The 14 crystals that contain sulfur in this table are compared by band gaps. The calculations used PBE0 and were run in PySCF 2.15.1. All calculations used structures previously relaxed with PBEsol. The mean atomic masses are determined by the formulas, not by the calculations.

```
crystal         mean atomic mass (u)  band gap (eV)
Hg3TeS2 (P3m1)                132.25          0.000
Hg2SeS (P3m1)                 128.05          0.516
CdHgTeS (P3m1)                118.16          0.809
HgS (wurtzite)                116.33          0.820
CdPbS2 (P-4m2)                 95.93          2.434
CdHgS2 (P-4m2)                 94.28          1.695
CdHgSnS4 (I-4)                 79.99          2.593
Cd4SeS3 (Pm)                   78.10          2.470
SnS (Pnma)                     75.38          1.744
In2CS (P3m1)                   68.43          1.103
Zn3TeS2 (P3m1)                 64.64          1.779
Zn4SeS3 (Pm)                   54.58          3.523
GeS2 (I-42d)                   45.58          4.287
LiScS2 (P-6m2)                 29.00          2.606
```

No crystal in the table exceeds the band gap of GeS2, which is 4.287 eV, and none falls below that of Hg3TeS2, which is 0.000 eV. As a rule, a larger band gap goes with a lower mean atomic mass, though not in every case. Compare CdPbS2 (band gap 2.434 eV, mean atomic mass 95.93 u) with In2CS (band gap 1.103 eV, mean atomic mass 68.43 u). The band gap is larger for CdPbS2, but the mean atomic mass is higher, contrary to the tendency. The band gap hardly differs between CdHgSnS4 and LiScS2, 2.593 eV against 2.606 eV, whereas the mean atomic mass differs clearly, 79.99 u against 29.00 u.